## Calculated longitudinal speed of sound, mean nearest-neighbour distance and transverse speed of sound of crystals that contain phosphorus

Here you find 12 crystals that contain phosphorus with their longitudinal speed of sound, mean nearest-neighbour distance and transverse speed of sound, all calculated with SevenNet-l3i5 using SevenNet.

```
crystal	structure	longitudinal speed of sound (km/s)	mean nearest-neighbour distance (Å)	transverse speed of sound (km/s)
Th2AsPTe2	P-4m2	3.490	3.0795	1.7
In7SbAs2P4	Cm	4.142	2.6156	2.3
Al2GaIn5Sb5P3	Pm	3.879	2.5977	2.0
NbP	WC type	7.427	2.5523	4.4
Al3GaSb2P2	P-4m2	5.044	2.4942	2.7
In6As4PN	Pmm2	3.941	2.4875	2.1
ZrNiP	P-62m	5.870	2.4676	2.6
Al3Ga3As5P	Cm	5.076	2.4477	2.8
GaInP2	P3m1	4.945	2.4411	2.8
Al2Ga4As3P3	P3m1	5.229	2.4162	2.9
Mg3Si2GeP6	C2	6.276	2.3386	3.0
LuCo4P2	P4_2/mnm	5.620	2.3339	2.8
```

As a rule, where the transverse speed of sound is higher, the longitudinal speed of sound is higher too. Not every pair fits. The longitudinal speed of sound of Al3Ga3As5P is lower than that of ZrNiP (5.076 km/s against 5.870 km/s), although the transverse speed of sound of Al3Ga3As5P is higher (2.8 km/s against 2.6 km/s). The highest transverse speed of sound in the table belongs to NbP (4.4 km/s), the lowest to Th2AsPTe2 (1.7 km/s).

These results do not show that every crystal here can be made, and a few exist only on paper.